# Crystals of space group R3m: band gap and mean nearest-neighbour distance

The 9 crystals of space group R3m in this table are compared by band gap and mean nearest-neighbour distance. The calculations used r2SCAN+rVV10 and were run in the unnamed plane-wave code. No calculation is involved in the mean atomic mass, which follows from the composition given by the formula.

```
crystal      band gap (eV)  mean nearest-neighbour distance (Å)  mean atomic mass (u)
Si5GeC4               0.00                               1.9323                    26
Si2GeC                0.00                               2.0321                    35
Al2AsP                1.68                               2.3902                    40
VSbC2                 0.25                               1.9961                    49
CoNiPdPtSi8           0.00                               2.3401                    54
Ga2AsP                1.48                               2.3769                    61
GaInSbAs              0.20                               2.5431                    95
CrAgTe2               0.00                               2.7195                   104
WSe2                  1.16                               2.5305                   114
```

In this set of crystals, mean nearest-neighbour distance and band gap appear to be unrelated. Averaged over the 3 crystals that contain arsenic, the band gap is 1.12 eV, compared with 0.23 eV for the rest. GaInSbAs and WSe2 have nearly the same mean nearest-neighbour distance (2.5431 Å and 2.5305 Å) but clearly different band gaps (0.20 eV and 1.16 eV).